## Defect formation energy and gap between filled and empty levels across point defects in crystals that contain gallium

The table lists defect formation energy and gap between filled and empty levels for 10 point defects in crystals that contain gallium, calculated at the r2SCAN level with VASP.

```
crystal     crystal structure                                               defect  defect formation energy (eV)  gap between filled and empty levels (eV)
AlGa5As3P3                 Pm            P vacancy (site 1 of 3), cell of 23 atoms                         3.484                                      0.00
GaAlAs2                    Cm           Ga vacancy (site 2 of 3), cell of 35 atoms                         3.894                                      0.00
GaBP2                    P3m1     P-on-Ga antisite (site 1 of 2), cell of 32 atoms                         2.364                                      0.00
K2Ga3                  I4/mmm           Ga vacancy (4-fold site), cell of 29 atoms                         1.065                                      0.00
GaBSb2                  P-4m2                     B interstitial, cell of 33 atoms                         1.972                                      0.02
YGa2N3                   P3m1           Ga vacancy (site 1 of 2), cell of 23 atoms                         6.687                                      0.55
GaIn2P3                  P3m1    Ga-on-In antisite (site 1 of 4), cell of 36 atoms                        −0.296                                      1.03
AlGa2In3N6                 Cm    Ga-on-In antisite (site 1 of 3), cell of 36 atoms                        −1.347                                      1.16
Ga3As2P                 I-4m2                   As-on-P antisite, cell of 30 atoms                         0.090                                      1.34
Al2Ga2GeO8               C2/m  O vacancy (next to 1 Al and 2 Ga), cell of 38 atoms                         4.257                                      3.93
```

The defect formation energy appears unrelated to the gap between filled and empty levels within this set. Only neutral defects are considered, with atoms exchanged with the pure elements.